Crystals of space group P-4m2, with calculated densities of states near the Fermi level

For 7 crystals of space group P-4m2 we calculated the densities of states near the Fermi level with PBE, using Quantum ESPRESSO, and collected the results in the table below. The structures used here are not relaxed with the same method. They were relaxed earlier with PBEsol. The mean atomic mass in the table is not a result of the calculations. It follows directly from the formula.

| crystal | mean atomic mass (u) | DOS within 0.2 eV of the Fermi level (states/eV per atom) |
|---|---|---|
| HfNbO4 | 56 | 0.660 |
| TiCo3Ir3Mo | 112 | 0.646 |
| Si3C | 24 | 0.139 |
| TiCo3Rh3Mo | 79 | 0.748 |
| Ni2CuAg3Sn2 | 93 | 0.433 |
| Si3Pb | 73 | 0.058 |
| La2CuIrSb4 | 128 | 0.633 |

The density of states near the Fermi level ranges from 0.058 states/eV per atom for Si3Pb to 0.748 states/eV per atom for TiCo3Rh3Mo. In this table the mean atomic mass and the density of states near the Fermi level show no clear relation.